The table gives the mean nearest-neighbour distance, minimum direct gap, surface energy and electron affinity calculated for 15 films that contain nitrogen. The calculations were performed with the unnamed code at the PBEsol level.

```
crystal,crystal structure,film,mean nearest-neighbour distance (Å),minimum direct gap (eV),surface energy (J/m²),electron affinity (eV)
Ga2PN(11-20),P3m1,5.3 Å,2.0034,1.3,0.69,4.414
ScAlIn2N4(010),Cm,6.8 Å,1.9543,1.4,1.54,3.613
Sc2AlInN4(010),Cm,6.3 Å,1.9981,1.0,2.21,3.237
Hf2N2O(100),C2/m,17.8 Å,2.0906,2.0,1.74,2.957
NaPN2(110),I-42d,7.0 Å,1.7923,3.0,1.52,2.313
ZnAlNO(100),Pca2_1,5.5 Å,1.7860,2.1,1.40,3.431
In4As2PN(11-20),R3m,10.2 Å,2.4127,0.4,0.39,4.604
In6PN5(10-10),P31m,16.4 Å,2.1620,0.3,1.30,4.763
Sc2GaN3(100),Cmc2_1,5.4 Å,2.0052,1.0,1.59,2.141
Mg2SbN3(100),Cmc2_1,15.4 Å,2.0016,1.5,1.33,3.457
Al4PN3(11-20),P3m1,4.9 Å,1.8961,1.6,1.34,3.719
Hf2CN4(10-11),P-3m1,8.5 Å,1.7053,2.8,0.97,2.819
CsCN(010),Amm2,11.5 Å,1.8551,4.7,0.13,1.452
ScAlN2(110),P4/mmm,17.2 Å,2.0978,1.0,1.14,2.664
Ba3ZnN2O(110),P4/mmm,5.7 Å,2.2179,0.7,0.32,1.438
```

On the whole, crystals with a larger mean nearest-neighbour distance are found to have a smaller minimum direct gap. A deviation is observed for Hf2N2O(100) compared with Sc2AlInN4(010). Its mean nearest-neighbour distance is larger (2.0906 Å against 1.9981 Å), but its minimum direct gap (2.0 eV) is larger than that of Sc2AlInN4(010) (1.0 eV). The mean minimum direct gap amounts to 0.8 eV for the 4 crystals that contain indium and to 2.0 eV for the others.